Computed mean nearest-neighbour distance and density across crystals that contain tin

Set: 14 crystals that contain tin. Quantities: mean nearest-neighbour distance and density. Source: PBEsol calculations in VASP 6.6.1.

```
crystal               structure  mean nearest-neighbour distance (Å)  density (g/cm³)
TaSiSn                   P3_212                                2.735           10.490
TaSiSnC                    Pmm2                                2.130            8.531
Ti3Fe6Sn2C                P-3m1                                2.295            8.322
La2HgSnO6                P4/mmm                                2.199            7.864
ZnSnO2                 I4_1/amd                                2.075            6.824
Zr6AlSn                    Pm-3                                2.818            6.813
Ti10CuSn6                 P-31m                                2.654            6.807
Cu4Hg2GeSnTe8              Amm2                                2.603            6.729
Sr2CrSnO6                 Fm-3m                                2.089            6.034
MgCu2SnTe4                  I-4                                2.611            5.524
SnSeS                      Imma                                2.624            5.132
Si5Ge3Sn4                    Cm                                2.470            4.333
NbSi5SnC5                    Pm                                1.909            4.207
SrSnS3         cubic perovskite                                2.695            4.074
```

No clear trend links the density to the mean nearest-neighbour distance here.